Worked example: density and formation energy of crystals that contain silicon

This table gives calculated values of density and formation energy for 7 crystals that contain silicon. The calculations were done with PBEsol in the unnamed code. The mean atomic mass is included for comparison. It follows from the formula rather than from the calculations.

```json
[
  {"crystal": "SiPbC2O8", "structure": "P3m1", "density (g/cm³)": 3.16, "mean atomic mass (u)": 32.27, "formation energy (eV/atom)": -0.7741},
  {"crystal": "Si3Sn2C3", "structure": "P3m1", "density (g/cm³)": 4.37, "mean atomic mass (u)": 44.71, "formation energy (eV/atom)": 1.1698},
  {"crystal": "ZrTi2NbSi6Ge2", "structure": "C222", "density (g/cm³)": 5.49, "mean atomic mass (u)": 49.47, "formation energy (eV/atom)": -0.6083},
  {"crystal": "Si12Ge3Sn", "structure": "Cm", "density (g/cm³)": 3.29, "mean atomic mass (u)": 42.10, "formation energy (eV/atom)": 0.0401},
  {"crystal": "SiGe11", "structure": "P3m1", "density (g/cm³)": 5.08, "mean atomic mass (u)": 68.92, "formation energy (eV/atom)": 0.0196},
  {"crystal": "Ti3Cd2Ni3Si", "structure": "Amm2", "density (g/cm³)": 7.33, "mean atomic mass (u)": 63.62, "formation energy (eV/atom)": -0.3566},
  {"crystal": "Si2Ge2SnC", "structure": "Cm", "density (g/cm³)": 4.82, "mean atomic mass (u)": 55.36, "formation energy (eV/atom)": 0.3446}
]
```

- Of the crystals in the table, Ti3Cd2Ni3Si has the highest density, at 7.33 g/cm³, and SiPbC2O8 has the lowest, at 3.16 g/cm³.
- The density and the mean atomic mass tend to rise together in this table, although not without exception.
- Not every pair follows this. The mean atomic mass of ZrTi2NbSi6Ge2 (49.47 u) is lower than that of SiGe11 (68.92 u), even though ZrTi2NbSi6Ge2 has a higher density, 5.49 g/cm³ against 5.08 g/cm³.
- You might expect the heavier atoms of SiGe11 to make it denser than ZrTi2NbSi6Ge2. It is less dense, however, because its volume per atom is larger (22.528 Å³ against 14.957 Å³). Density is mean atomic mass over volume per atom, so the larger volume wins.